We calculated the elastic constant C44 and linear thermal expansion coefficient at 300 K of 9 crystals of the CsCl type with PBE. The runs were done in VASP 6.6.1. The table shows the results.

| crystal | C44 (GPa) | linear thermal expansion at 300 K (×10⁻⁶/K) |
|---|---|---|
| LiPb | 14.7 | 29.2 |
| ScAg | 43.1 | 14.7 |
| GaIr | 61.0 | 11.1 |
| InPd | 45.0 | 20.0 |
| GaCo | 106.8 | 13.4 |
| YCu | 36.5 | 14.8 |
| MgAg | 48.9 | 22.5 |
| AlNi | 117.3 | 12.8 |
| AlIr | 126.9 | 8.4 |

The elastic constant C44 ranges from 14.7 GPa for LiPb to 126.9 GPa for AlIr. The linear thermal expansion coefficient at 300 K and the elastic constant C44 tend to move in opposite directions. A larger linear thermal expansion coefficient at 300 K mostly goes with a lower elastic constant C44. The tendency does not hold for MgAg and ScAg. The linear thermal expansion coefficient at 300 K of MgAg is larger (22.5 ×10⁻⁶/K, against 14.7 ×10⁻⁶/K for ScAg). Its elastic constant C44 is higher (48.9 GPa, against 43.1 GPa).